### Crystals of space group P3m1: density and mean nearest-neighbour distance

We calculated the density and mean nearest-neighbour distance of 18 crystals of space group P3m1. The method was MACE-MPA-0+D3(BJ), and the program was MACE. The mean atomic mass is derived from the formula of each crystal. It is not an output of the calculations.

```
crystal     mean atomic mass (u)  density (g/cm³)  mean nearest-neighbour distance (Å)
Si2SnC3                    35.15              4.8                                 1.92
Hf3SnO8                    65.18              3.6                                 1.94
ScGa2N3                    37.74              5.1                                 1.97
AlIn2N3                    49.77              5.9                                 2.02
MgZn2Cd3O6                 49.02              5.7                                 2.05
K2NaNb3O9                  34.93              4.4                                 2.07
LaLuO3                     72.38              8.4                                 2.27
SrCeO3                     55.15              6.0                                 2.30
Zn2CdSeS2                  64.38              4.8                                 2.40
MoSeS                      68.99              6.1                                 2.46
HfPtSe2S2                  99.27              7.7                                 2.51
Ga2In2Se3S                 79.76              5.0                                 2.53
CdHgS2                     94.28              6.1                                 2.55
Ga2Tl2Se3S                102.15              6.4                                 2.57
GaInSe2                    85.62              5.2                                 2.57
W3MoTe2Se6                114.71              8.8                                 2.57
In2AsP                     83.88              5.1                                 2.58
BiSb5Te6                  131.95              6.9                                 3.03
```

Of all crystals listed, BiSb5Te6 has the largest mean nearest-neighbour distance (3.03 Å). Si2SnC3 has the smallest mean nearest-neighbour distance (1.92 Å). The mean atomic mass generally increases with the mean nearest-neighbour distance. This holds for most, though not necessarily all, of the crystals. K2NaNb3O9 and Hf3SnO8 run against this trend. K2NaNb3O9 has the larger mean nearest-neighbour distance (2.07 Å against 1.94 Å). Yet its mean atomic mass is lower, at 34.93 u against 65.18 u.